Calculations with PBEsol in VASP 6.6.1 gave the formation energy, density and volume per atom of the 9 crystals of three elements shown below. The mean atomic mass is not a computed result. It follows from the chemical formula.

```
crystal             formation energy (eV/atom)  density (g/cm³)  mean atomic mass (u)  volume per atom (Å³)
SnPb3S4 (Pmm2)                         -0.5241              7.1                   109                 25.25
La4Pd3O10 (I4/mmm)                     -2.1505              7.7                    61                 13.19
ScGaN2 (P4/nmm)                        -1.1143              5.7                    36                 10.40
HgPbSe2 (P-4m2)                        -0.2182              7.0                   141                 33.55
TiNiSi2 (Pmmn)                         -0.5879              5.2                    41                 13.01
Al3InO6 (C2/m)                         -2.6533              4.5                    29                 10.78
Ni4SiGe3 (Pmn2_1)                      -0.4206              7.8                    60                 12.79
LiSc4Pb (P-6m2)                        -0.0851              4.8                    66                 22.51
AgSbF4 (Cmmm)                          -1.7529              4.9                    51                 17.20
```

The volume per atom ranges from 10.40 Å³ for ScGaN2 to 33.55 Å³ for HgPbSe2. Crystals with a higher mean atomic mass tend to have a larger volume per atom as well. The trend does not hold for La4Pd3O10 against AgSbF4. Although La4Pd3O10 has a higher mean atomic mass, 61 u compared with 51 u, its volume per atom of 13.19 Å³ is smaller than the 17.20 Å³ of AgSbF4. Crystals that contain lead, 3 in number, show a mean volume per atom of 27.10 Å³, while the others show 12.89 Å³.